Using GPAW at the RPBE level, we calculated the work function and density of states near the Fermi level of 6 films that contain gold. The results are tabulated below. The crystal structures were relaxed beforehand with PBEsol.

```
crystal          crystal structure                     film  work function (eV)  DOS within 0.2 eV of the Fermi level (states/eV per atom)
BeAu(001)                    P2_13                    4.7 Å                 3.7                                                        0.3
BaMnAu2(110)                P4/mmm                    9.7 Å                 2.4                                                        0.7
Au2W3(110)                       –  11 Å, Au at the surface                 4.8                                                        0.7
AuPd(11-20)                      –   8 Å, Pd at the surface                 4.9                                                        1.0
TiAu(110)                     Pmma                    6.1 Å                 3.8                                                        1.0
Au3Pd2Pt(11-20)                  –   8 Å, Pt at the surface                 5.0                                                        1.1
```

As a rule, though not in every case, the density of states near the Fermi level is higher where the work function is larger. Compare BeAu(001) with BaMnAu2(110): the former has the larger work function, at 3.7 eV against 2.4 eV, but its density of states near the Fermi level of 0.3 states/eV per atom is lower than the 0.7 states/eV per atom of BaMnAu2(110). The highest density of states near the Fermi level in the table belongs to Au3Pd2Pt(11-20), at 1.1 states/eV per atom, and the lowest to BeAu(001), at 0.3 states/eV per atom.